Table of substitution energy and change in volume per atom for tin-doped crystals that contain phosphorus

Below are 8 tin-doped crystals that contain phosphorus with their substitution energy and change in volume per atom. All values were calculated with SevenNet-0 using SevenNet.

```
crystal     crystal structure                      defect  substitution energy (eV)  change in volume (%)
AlIn5As2P4                 Cm  Sn-doped, cell of 36 atoms                      0.35                   0.1
K2NaInP2                 C2/c  Sn-doped, cell of 24 atoms                      0.20                   0.3
AlP               zinc blende  Sn-doped, cell of 54 atoms                      1.28                   0.9
Ga2AsP                    R3m  Sn-doped, cell of 32 atoms                      1.08                   0.9
Al4As3P                  Amm2  Sn-doped, cell of 32 atoms                      1.61                   1.2
Al4SbAsP2                  Pm  Sn-doped, cell of 32 atoms                      1.62                   1.2
Al2GaP3                  P3m1  Sn-doped, cell of 24 atoms                      1.24                   1.9
NbP                    I4_1md  Sn-doped, cell of 36 atoms                      2.53                   2.0
```

There is a general tendency here: the substitution energy is mostly higher where the change in volume per atom is larger. Sn-doped Al2GaP3 doesn't follow this tendency: its change in volume per atom is larger than that of Sn-doped Al4As3P (1.9 % against 1.2 %), yet its substitution energy is lower (1.24 eV against 1.61 eV). At 2.0 %, the change in volume per atom of Sn-doped NbP is the largest change in volume per atom here. The smallest change in volume per atom is that of Sn-doped AlIn5As2P4, at 0.1 %. The defect energies are for neutral defects, with atoms taken from or given to the pure elements.